For 18 crystals that contain carbon, the table reports band gaps as obtained from calculations with PBE0. These calculations were carried out in VASP 6.6.1. The geometries used here come from an earlier relaxation with PBEsol. The column of mean atomic masses is derived from the formulas, not from the calculations.

| crystal | mean atomic mass (u) | band gap (eV) |
|---|---|---|
| SiC (zinc blende) | 20 | 2.973 |
| NaCSN (R3m) | 20 | 5.646 |
| BaSrC4S4N4 (C2) | 33 | 5.650 |
| LiC (Immm) | 9 | 5.313 |
| SiC (P3m1) | 20 | 3.429 |
| Mg4GeC (P4/mmm) | 30 | 0.807 |
| Si4SnC5 (R3m) | 29 | 2.318 |
| HfSiC2 (R3m) | 58 | 2.730 |
| TiSi2C3 (P3m1) | 23 | 2.741 |
| Na3MnPCO7 (P2_1/m) | 21 | 5.188 |
| SiPbC2 (P3m1) | 65 | 1.779 |
| SnC (P3m1) | 65 | 2.430 |
| SnC (wurtzite) | 65 | 2.567 |
| Ge3C5 (P-43m) | 35 | 2.723 |
| In2CS (P3m1) | 68 | 1.134 |
| GeSiC2 (R3m) | 31 | 2.969 |
| Si5Ge5C2 (Pm) | 44 | 0.000 |
| Si8GeSnC10 (Pm) | 27 | 2.780 |

BaSrC4S4N4 shows the largest band gap in the table, with 5.650 eV. Si5Ge5C2 lies at the other end, with 0.000 eV. The data show a tendency for the band gap and the mean atomic mass to move in opposite directions. A crystal with a larger band gap mostly has a lower mean atomic mass. The trend does not hold for BaSrC4S4N4 relative to SiC (zinc blende). The band gap is larger for BaSrC4S4N4 (5.650 eV) than for SiC (zinc blende) (2.973 eV). The mean atomic mass of BaSrC4S4N4 (33 u) is nonetheless higher than that of SiC (zinc blende) (20 u). The mean band gap is 1.856 eV over the 5 crystals that contain germanium. Over all other crystals it is 3.377 eV.